We ran r2SCAN+SOC calculations in VASP on 7 crystals of the CsCl type, and what you see in the table are the resulting density of states near the Fermi level, maximum atomic orbital moment and net spin moment per atom. Before these calculations, the crystal structures had already been relaxed with r2SCAN. Unlike the other values, the mean atomic mass doesn't come from a calculation. The formula fixes it.

| crystal | mean atomic mass (u) | DOS within 0.2 eV of the Fermi level (states/eV per atom) | max. orbital moment of an atom (μB) | net moment per atom (μB) |
|---|---|---|---|---|
| CoW | 121.39 | 0.694 | 0.106 | 1.155 |
| ZrCo | 75.08 | 0.552 | 0.050 | 0.500 |
| CoCu | 61.24 | 0.898 | 0.104 | 0.879 |
| MnCo | 56.94 | 0.767 | 0.022 | 2.037 |
| VCo | 54.94 | 0.512 | 0.042 | 0.985 |
| CoSi | 43.51 | 0.521 | 0.017 | 0.458 |
| MnAl | 40.96 | 0.511 | 0.013 | 1.598 |

If you sort by maximum atomic orbital moment, you'll see that the mean atomic mass mostly goes up along with it, so a larger maximum atomic orbital moment tends to come with a higher mean atomic mass. If you compare CoCu with ZrCo, it goes against the trend. CoCu has the larger maximum atomic orbital moment (0.104 μB against 0.050 μB), and still its mean atomic mass (61.24 u) is lower than that of ZrCo (75.08 u).